Computed volume per atom, lattice parameter c and net spin moment per atom across crystals of space group Cmmm that contain sulfur

Calculated values of volume per atom, lattice parameter c and net spin moment per atom are given for 12 crystals of space group Cmmm that contain sulfur. The calculations used PBEsol in VASP.

```json
[
  {"crystal": "CrRhS2O2", "volume per atom (Å³)": 13.004, "c (Å)": 3.17, "net moment per atom (μB)": 0.33},
  {"crystal": "MoPbS4", "volume per atom (Å³)": 23.253, "c (Å)": 3.73, "net moment per atom (μB)": 0.06},
  {"crystal": "NbCrS4", "volume per atom (Å³)": 18.289, "c (Å)": 3.36, "net moment per atom (μB)": 0.41},
  {"crystal": "FePb3S4", "volume per atom (Å³)": 22.627, "c (Å)": 4.01, "net moment per atom (μB)": 0.50},
  {"crystal": "VSnS4", "volume per atom (Å³)": 20.160, "c (Å)": 3.73, "net moment per atom (μB)": 0.17},
  {"crystal": "VSO", "volume per atom (Å³)": 12.805, "c (Å)": 2.88, "net moment per atom (μB)": 0.31},
  {"crystal": "Mn2SnS4", "volume per atom (Å³)": 18.776, "c (Å)": 3.61, "net moment per atom (μB)": 0.00},
  {"crystal": "HfVS4", "volume per atom (Å³)": 19.624, "c (Å)": 3.41, "net moment per atom (μB)": 0.16},
  {"crystal": "CrW2S6O3", "volume per atom (Å³)": 23.048, "c (Å)": 3.72, "net moment per atom (μB)": 0.21},
  {"crystal": "CoPb3S4", "volume per atom (Å³)": 22.046, "c (Å)": 3.99, "net moment per atom (μB)": 0.34},
  {"crystal": "TaCrS4", "volume per atom (Å³)": 18.413, "c (Å)": 3.39, "net moment per atom (μB)": 0.44},
  {"crystal": "RhMoS2O2", "volume per atom (Å³)": 13.924, "c (Å)": 3.29, "net moment per atom (μB)": 0.14}
]
```

In this table the net spin moment per atom and the volume per atom show no clear relation. The mean net spin moment per atom is 0.35 μB over the 4 crystals that contain chromium and 0.21 μB over the remainder. FePb3S4 has the largest net spin moment per atom (0.50 μB), while Mn2SnS4 has the smallest net spin moment per atom (0.00 μB).